**Minimum optical phonon frequency, refractive index and maximum zone-centre phonon frequency without LO shift of crystals that contain beryllium**

The table below lists the minimum optical phonon frequency, refractive index and maximum zone-centre phonon frequency without LO shift of 17 crystals that contain beryllium, calculated with PBEsol in VASP.

```
crystal      structure  min. optical phonon at Γ (cm⁻¹)  long-wavelength refractive index  max. phonon at Γ, no LO shift (cm⁻¹)
Be3CdF8           C2/m                             -367                             1.574                                   739
BeTeO4             I-4                              154                             1.780                                   812
ZnBeO2            C2/m                             -382                             1.966                                  1038
Be3CdO4             Pm                              114                             1.981                                   902
BeSiN2          Pna2_1                              287                             2.144                                   929
BeAl2SiN4        I-42m                              368                             2.150                                   802
Be3CdSeS3         P3m1                               50                             2.433                                   633
ZnBe2N2          P-3m1                              118                             2.456                                   699
ZnBe3Se4           R3m                               53                             2.526                                   560
Zn2BeSe2S         P3m1                               51                             2.563                                   528
ZnBeSe2           P3m1                               71                             2.570                                   507
Zn4BeSe5           I-4                               80                             2.661                                   474
Be4Te3Se         P-4m2                               76                             2.695                                   556
Be5CdTe6          P31m                               53                             2.789                                   491
BeCu2SiSeS3         Cm                               96                             2.798                                   558
Be5HgTe6            Cm                               47                             2.926                                   489
MgBe2As2         P-3m1                               97                             3.290                                   481
```

In most cases a crystal with a higher maximum zone-centre phonon frequency without LO shift than another has a lower refractive index. An exception is BeSiN2: its maximum zone-centre phonon frequency without LO shift is higher than that of Be3CdF8 (929 cm⁻¹ against 739 cm⁻¹), yet its refractive index is higher (2.144 against 1.574). Start with the extremes: the refractive index is highest for MgBe2As2, at 3.290, and lowest for Be3CdF8, at 1.574. Take the 3 crystals that contain oxygen. Their mean refractive index is 1.909, against 2.541 for the others. Read any negative frequency in the table as an imaginary frequency. It tells you the structure is not stable in this form.